Here we look at 12 films that contain arsenic. Their electron affinity, minimum direct gap and mean nearest-neighbour distance, given in the table, come from calculations with PBEsol carried out in the unnamed plane-wave code.

| crystal | crystal structure | film | electron affinity (eV) | minimum direct gap (eV) | mean nearest-neighbour distance (Å) |
|---|---|---|---|---|---|
| FeAsSe(010) | P2_1/c | 5.8 Å | 4.650 | 0.24 | 2.27 |
| Zn2GeSnAs4(100) | I-4 | 11.5 Å | 4.550 | 0.61 | 2.45 |
| AlGaIn4As6(010) | Cm | 6.3 Å | 4.514 | 0.67 | 2.54 |
| Ga2AsN(11-20) | P3m1 | 7.2 Å | 4.220 | 0.75 | 2.08 |
| GaInAsP(010) | Cm | 10.2 Å | 4.232 | 1.07 | 2.42 |
| AlInAs2(11-20) | R3m | 12.5 Å | 4.143 | 1.11 | 2.49 |
| Ga3InSb2AsP(010) | Cm | 8.4 Å | 3.985 | 1.17 | 2.47 |
| Ga5As2P3(110) | – | 10 Å, As at the surface | 4.294 | 1.46 | 2.35 |
| GaAlAs2(11-20) | P3m1 | 4.0 Å | 3.783 | 1.88 | 2.40 |
| ZnAl4As4Se(11-20) | R3m | 4.0 Å | 3.726 | 1.99 | 2.38 |
| Al2InAsP2(11-20) | P3m1 | 4.0 Å | 3.770 | 2.09 | 2.35 |
| KNa2AsO4(100) | I-42m | 14.3 Å | 3.029 | 3.21 | 1.97 |

The minimum direct gap and the electron affinity tend to move in opposite directions: where the minimum direct gap is larger, the electron affinity is usually smaller. One exception is Ga5As2P3(110) compared with Ga2AsN(11-20). Its minimum direct gap of 1.46 eV exceeds the 0.75 eV of Ga2AsN(11-20), while its electron affinity of 4.294 eV is larger than the 4.220 eV of Ga2AsN(11-20). The minimum direct gap is largest for KNa2AsO4(100), at 3.21 eV, and smallest for FeAsSe(010), at 0.24 eV.